## The elastic constant C12 and formation energy of crystals that contain aluminium

Calculations with PBEsol in VASP give the elastic constant C12 and formation energy of the 20 crystals that contain aluminium listed below.

```
crystal	structure	C12 (GPa)	formation energy (eV/atom)
AlB2AsP2	I-4m2	31.5	-0.1694
AlIn4Sb5	I-4m2	21.4	-0.0693
MnCr3AlGa	P4mm	126.4	-0.1335
Al2CS	P3m1	69.2	-0.4517
AlGa2N3	I-4m2	53.3	-0.9116
TiNbAl2Ru4	P4/mmm	165.6	-0.6991
Al2InP2N	I-4m2	68.8	-0.4767
Ti3AlN4	P3m1	160.4	-1.4331
Al4Co2NiPt	P4/mmm	110.2	-0.7112
ScAlGa2Se6	R3	61.2	-0.7940
AlAg	WC type	82.0	-0.0823
Y6AlGaC2	Fm-3m	33.4	-0.4859
Al2SbP	P-4m2	28.9	-0.2733
KNaAl2Te4	I422	18.2	-0.6965
Al4CuMo	I4/mmm	91.8	-0.1829
TiAlCuW	F-43m	149.6	0.0950
NbAlC2	P4/mmm	172.5	-0.0809
AlGa4Sb2As3	R3m	38.9	-0.2035
CaAl2Se4	I-4	17.1	-1.1419
AlNi2Ag	Heusler	174.7	-0.2127
```

The elastic constant C12 ranges from 17.1 GPa for CaAl2Se4 to 174.7 GPa for AlNi2Ag. Knowing the elastic constant C12 of a crystal here says little about its formation energy. Averaged over the 3 crystals that contain titanium, the elastic constant C12 is 158.5 GPa. For the remaining crystals it is 70.6 GPa.